Comparing point defects in crystals that contain germanium by maximum atomic spin moment and gap between filled and empty levels

What follows is a set of 6 point defects in crystals that contain germanium, with the maximum atomic spin moment and gap between filled and empty levels of each worked out by calculation with PBEsol+D3(BJ) in SIESTA. The crystal structures had already been relaxed with PBE before these calculations were made.

```
crystal    crystal structure                                                                 defect  max. spin moment of an atom (μB)  gap between filled and empty levels (eV)
SiGeN2O                   Cm  Ge vacancy, −1.5% biaxial strain in the (001) plane, cell of 34 atoms                             0.760                                      0.32
Si5GeN8                   Pm                                              C-doped, cell of 28 atoms                             0.672                                      0.23
Mg2SiGeN4                 Pc                              N vacancy (site 4 of 4), cell of 31 atoms                             0.278                                      0.22
MgZnGe2O6                 R3                      Mg-on-Ge antisite (site 2 of 2), cell of 40 atoms                             0.196                                      0.03
GeSnO4                  Cmmm                                              N-doped, cell of 24 atoms                             0.702                                      0.41
Ge2SiN4               P2_1/m                                              C-doped, cell of 28 atoms                             0.713                                      0.29
```

The Ge vacancy in SiGeN2O has the largest maximum atomic spin moment in the table, 0.760 μB, and the Mg-on-Ge antisite in MgZnGe2O6 the smallest maximum atomic spin moment, 0.196 μB. The gap between filled and empty levels and the maximum atomic spin moment move together for most of these crystals, a larger gap between filled and empty levels generally coming with a larger maximum atomic spin moment. The comparison of N-doped GeSnO4 with the Ge vacancy in SiGeN2O goes against the trend. With 0.41 eV to 0.32 eV, N-doped GeSnO4 has the larger gap between filled and empty levels, but with 0.702 μB to 0.760 μB, its maximum atomic spin moment is the smaller of the two.